Crystals that contain copper: volume per atom, Poisson's ratio, minimum optical phonon frequency and transverse speed of sound

The following table covers 11 crystals that contain copper. Their volume per atom, Poisson's ratio, minimum optical phonon frequency and transverse speed of sound are not measured values but results of PET-OMat-S calculations that I carried out with UPET 0.3.1.

```
crystal      structure  volume per atom (Å³)  Poisson's ratio  min. optical phonon at Γ (cm⁻¹)  transverse speed of sound (km/s)
LiCu2H6           P321                  7.09             0.26                             95.3                               3.1
Co6CuPd           Pmm2                 11.60             0.31                             79.7                               2.8
Ni2CuRu          P-6m2                 11.95             0.32                             93.7                               2.8
LiCu2        CdI2 type                 12.18             0.35                             80.8                               2.2
NiCu2Ru         P4/mmm                 12.23             0.36                            164.4                               2.3
NiCuRu2             Cm                 12.66             0.35                            119.6                               2.7
Al5Ni2CuRu2       P2/m                 12.90             0.28                            109.0                               3.6
AlCu6Bi           Pmm2                 14.38             0.37                             63.7                               1.8
CuIrMo2           Pmm2                 14.45             0.33                            103.3                               2.6
CuHgSeS           P3m1                 23.58             0.39                             21.6                               1.4
Cs2Cu2IBr5        Fmm2                 34.58             0.29                             19.5                               1.1
```

Among these crystals, the transverse speed of sound reaches its maximum of 3.6 km/s for Al5Ni2CuRu2 and its minimum of 1.1 km/s for Cs2Cu2IBr5. A higher transverse speed of sound usually goes with a smaller volume per atom in this table. Al5Ni2CuRu2 does not fit this tendency: its transverse speed of sound is higher than that of LiCu2 (3.6 km/s against 2.2 km/s), yet its volume per atom is larger (12.90 Å³ against 12.18 Å³). Of the crystals in the table, 4 contain nickel. Their mean transverse speed of sound is 2.9 km/s, compared with 2.1 km/s for the remaining ones.